# Survey of crystals that contain tellurium with respect to minimum direct gap, effective electron mass and effective hole mass

The following table contains 12 crystals that contain tellurium. For each, the minimum direct gap, effective electron mass and effective hole mass were computed with r2SCAN in VASP. The atomic positions and cell parameters were fixed at the result of a preceding relaxation with r2SCAN+D3(BJ).

| crystal | structure | minimum direct gap (eV) | electron mass (mₑ) | hole mass (mₑ) |
|---|---|---|---|---|
| MoTeSe | R3m | 1.4 | 0.59 | 1.058 |
| WMoTeSe3 | C2/m | 1.2 | 0.56 | 1.088 |
| Mo4TeSe4S3 | P3m1 | 0.7 | 0.56 | 1.136 |
| Mg2In2Te2S3 | P-3m1 | 2.0 | 0.32 | 0.300 |
| Mg2In2Te2Se3 | P-3m1 | 1.9 | 0.29 | 0.362 |
| Sb2Te2S | Cm | 0.7 | 0.17 | 0.365 |
| GaIn3Te2S2 | P3m1 | 0.9 | 0.15 | 0.342 |
| AsPTe3 | C2/m | 0.6 | 0.13 | 0.131 |
| GaInTeSe | R3m | 0.9 | 0.12 | 0.232 |
| Bi2Te2Se | R-3m | 0.5 | 0.11 | 0.181 |
| Bi2Te2S | R-3m | 0.6 | 0.11 | 0.198 |
| In2TeSe | P6_3mc | 0.6 | 0.10 | 0.184 |

In general, the effective electron mass is larger where the minimum direct gap is larger, with some exceptions. One departure from the trend concerns Mg2In2Te2Se3 and Mo4TeSe4S3. With a minimum direct gap of 1.9 eV, Mg2In2Te2Se3 lies above Mo4TeSe4S3 at 0.7 eV, but its effective electron mass, 0.29 mₑ, is smaller than that of Mo4TeSe4S3, 0.56 mₑ. The mean minimum direct gap is 1.3 eV for the 5 crystals that contain indium and 0.8 eV for all other crystals in the table.